Effective electron mass, effective hole mass, minimum direct gap and density for a set of crystals of space group Amm2 that contain selenium

Listed here are the effective electron mass, effective hole mass, minimum direct gap and density of 9 crystals of space group Amm2 that contain selenium. All values were obtained from PBE calculations run in GPAW.

| crystal | electron mass (mₑ) | hole mass (mₑ) | minimum direct gap (eV) | density (g/cm³) |
|---|---|---|---|---|
| Zn3CdSe4 | 0.08 | 0.2 | 0.833 | 5.185 |
| MgCd3Se4 | 0.09 | 0.3 | 0.899 | 4.870 |
| Mg2Cd2Te3Se | 0.13 | 0.3 | 1.159 | 4.586 |
| Ag4SeS | 0.27 | 0.4 | 0.695 | 6.338 |
| Na4SeS | 0.20 | 0.5 | 1.380 | 2.534 |
| Ga4Au4TeSe6S | 0.50 | 0.7 | 0.629 | 4.627 |
| Ga4Tl4TeSe6S | 0.36 | 0.7 | 0.563 | 6.439 |
| La4Se3S2O2 | 0.42 | 1.2 | 0.973 | 5.180 |
| Cd2SeSO8 | 0.41 | 1.7 | 2.332 | 4.439 |

A larger minimum direct gap mostly goes together with a lower density in this table. Exceptions exist, such as Zn3CdSe4 compared with Ga4Au4TeSe6S. The minimum direct gap of Zn3CdSe4 (0.833 eV) is larger than that of Ga4Au4TeSe6S (0.629 eV), but its density (5.185 g/cm³) is higher than 4.627 g/cm³. Of all entries, Ga4Tl4TeSe6S has the highest density, at 6.439 g/cm³, while Na4SeS has the lowest density, at 2.534 g/cm³.